Crystals that contain bismuth: band gaps

Here we give the band gaps of 6 crystals that contain bismuth. The values come from MN12-SX calculations in VASP. The structures used here come from an earlier relaxation with r2SCAN. The mean atomic mass is not a calculated result. It follows from the formula.

```
crystal	structure	band gap (eV)	mean atomic mass (u)
YCu3Bi2O6	C2/m	2.84	66.12
SrBi2O6	P-31m	2.80	66.84
SrBi2S6	P-31m	0.73	77.55
GaInBiAs	P-4m2	0.00	117.11
Ga2BiAs	P-4m2	0.00	105.84
SrBi2Se6	P-31m	0.00	108.82
```

The band gap decreases steadily along SrBi2O6 2.80 eV, SrBi2S6 0.73 eV, SrBi2Se6 0.00 eV. Here one element goes down a group of the periodic table. In most cases, a crystal with a higher mean atomic mass has a smaller band gap. This is a tendency, not a law.